Consider the following 9 crystals of 5 elements. Their band gaps were calculated using GPAW at the PBEsol level, and the results are given in the table. Before these calculations were made, each structure was relaxed using r2SCAN. The mean atomic mass is not a result of the calculations. It follows directly from the chemical formula.

| crystal | band gap (eV) | mean atomic mass (u) |
|---|---|---|
| Cu2HgPbSeS3 (Cm) | 0.00 | 89 |
| CsAg2IBrCl (Pmmn) | 2.11 | 98 |
| Ba2SrHfTi2O9 (Cmmm) | 2.00 | 52 |
| CsAg2IBrCl (Amm2) | 2.12 | 98 |
| ZnCuAgSnTe4 (Aem2) | 0.00 | 108 |
| ZrHfTi2Si4Ge4 (C222) | 0.00 | 64 |
| Sc4Cu2AsPSe4 (C222) | 0.52 | 61 |
| SnH5CI3N2 (Amm2) | 0.72 | 45 |
| SnP2H5CI3 (Amm2) | 0.96 | 48 |

If we group together the 3 crystals that contain copper, their band gaps average 0.17 eV. The other crystals average 1.32 eV. No clear tendency links the band gaps to the mean atomic masses of these crystals. Band gaps obtained with PBEsol tend to be smaller than the measured gaps.